# Crystals that contain yttrium: elastic constant C33, formation energy and minimum direct gap

For 8 crystals that contain yttrium, the table reports the elastic constant C33, formation energy and minimum direct gap, computed at the r2SCAN level in VASP 6.6.1.

| crystal | structure | C33 (GPa) | formation energy (eV/atom) | minimum direct gap (eV) |
|---|---|---|---|---|
| Y2CuAgO4 | P-6m2 | 278.35 | -2.589 | 2.7 |
| YTlSe2 | R-3m | 73.76 | -1.627 | 2.4 |
| YScGaN3 | P3m1 | 399.94 | -1.389 | 2.2 |
| YScN2 | P4/mmm | 371.92 | -2.035 | 0.4 |
| YScAlN3 | P3m1 | 450.45 | -1.730 | 1.9 |
| YScInN3 | P3m1 | 357.69 | -1.363 | 2.4 |
| YAgO2 | R-3m | 265.79 | -2.535 | 3.5 |
| Y2O3 | P-3m1 | 184.94 | -3.883 | 5.2 |

The minimum direct gap and the elastic constant C33 broadly move in opposite directions: where the minimum direct gap is larger, the elastic constant C33 is usually lower. YAgO2 and YTlSe2 run against the tendency: with a minimum direct gap of 3.5 eV against 2.4 eV, YAgO2 has the larger minimum direct gap, whereas its elastic constant C33, 265.79 GPa against 73.76 GPa, is higher. Within the table, the elastic constant C33 is highest for YScAlN3, at 450.45 GPa, and lowest for YTlSe2, at 73.76 GPa.

Users should be aware that some crystals in this set exist only on paper, and that calculations of this kind do not show whether every crystal can be made.